The table below lists the density of states near the Fermi level and change in volume per atom of 17 point defects in crystals that contain aluminium, as calculated with LDA in CP2K 2026.2.

| crystal | crystal structure | defect | DOS within 0.4 eV of the Fermi level (states/eV per atom) | change in volume (%) |
|---|---|---|---|---|
| Al2Cu | I4/mcm | 25% Ti | 0.423 | 6.0 |
| Zr2Al4C5 | R-3m | 25% Sn | 0.104 | 5.1 |
| AlBSb2 | R3m | Si-doped, cell of 28 atoms | 0.160 | 3.1 |
| AlNi | CsCl type | Sb-doped, cell of 32 atoms | 0.396 | 2.4 |
| Al2Ga4As3N3 | P3m1 | In-doped, cell of 36 atoms | 0.097 | 1.3 |
| ScAl3 | P4/mmm | 8.33% Ge, −1.5% biaxial strain in the (001) plane | 0.328 | 0.4 |
| MnAl | P4/mmm | 25% Ga | 0.553 | 0.3 |
| Al2Ni | CdI2 type | Ge-doped, cell of 27 atoms | 0.409 | 0.2 |
| GaAl3As4 | C2/m | 6.25% Se, −1.2% biaxial strain in the (11-20) plane | 0.266 | 0.1 |
| V2AlC | P6_3/mmc | 25% Zn | 0.533 | −0.1 |
| NaAlSi | P4/nmm | Ga-doped, cell of 24 atoms | 0.180 | −0.1 |
| Al2InPN2 | P3m1 | C-doped, cell of 24 atoms | 0.089 | −0.2 |
| AlGaPN | Pmm2 | Zn-doped, cell of 32 atoms | 0.123 | −0.4 |
| YAl2 | cubic Laves | Ge-doped, cell of 24 atoms | 0.469 | −0.4 |
| AlGaBiAs | R3m | Zn-doped, cell of 28 atoms | 0.111 | −0.7 |
| Al2GaAs3 | Immm | 25% Si | 0.395 | −0.7 |
| AlGa2Sb2P | P3m1 | Se-doped, cell of 24 atoms | 0.173 | −0.7 |

The density of states near the Fermi level of Sb-doped AlNi (0.396 states/eV per atom) is close to that of Al2GaAs3 with 25% Si (0.395 states/eV per atom). Their change in volume per atom, however, differs clearly: 2.4 % against −0.7 %. There is no obvious connection here between density of states near the Fermi level and change in volume per atom.